Table of mean nearest-neighbour distance, surface energy and band gap for films that contain potassium

This table lists the mean nearest-neighbour distance, surface energy and band gap of 9 films that contain potassium, which I calculated with r2SCAN in the unnamed plane-wave code.

<table>
<tr><th>crystal</th><th>crystal structure</th><th>film</th><th>mean nearest-neighbour distance (Å)</th><th>surface energy (J/m²)</th><th>band gap (eV)</th></tr>
<tr><td>K2SiF6(110)</td><td>Fm-3m</td><td>11.4 Å</td><td>1.930</td><td>0.2</td><td>7.95</td></tr>
<tr><td>KNi2Se2(100)</td><td>I4/mmm</td><td>3.9 Å</td><td>2.454</td><td>0.3</td><td>0.00</td></tr>
<tr><td>KSbO3(10-11)</td><td>R-3</td><td>13.6 Å</td><td>2.092</td><td>0.7</td><td>3.22</td></tr>
<tr><td>KYS2(11-20)</td><td>R-3m</td><td>6.1 Å</td><td>2.776</td><td>0.9</td><td>2.17</td></tr>
<tr><td>KAgSb2S4(100)</td><td>C2</td><td>13.6 Å</td><td>2.538</td><td>0.1</td><td>1.77</td></tr>
<tr><td>K4ZnP2(11-20)</td><td>R-3m</td><td>5.6 Å</td><td>2.725</td><td>0.3</td><td>0.77</td></tr>
<tr><td>KAg2AsO4(100)</td><td>I-42m</td><td>14.7 Å</td><td>1.974</td><td>0.4</td><td>0.92</td></tr>
<tr><td>KLaTi2O6(100)</td><td>I-42m</td><td>5.5 Å</td><td>1.972</td><td>0.9</td><td>3.49</td></tr>
<tr><td>KHg2(100)</td><td>Imma</td><td>7.6 Å</td><td>3.247</td><td>0.3</td><td>0.00</td></tr>
</table>

I see a tendency for crystals with a larger mean nearest-neighbour distance to have a smaller band gap, with some exceptions. KYS2(11-20) has a larger mean nearest-neighbour distance than KNi2Se2(100) (2.776 Å against 2.454 Å), yet its band gap is larger (2.17 eV against 0.00 eV).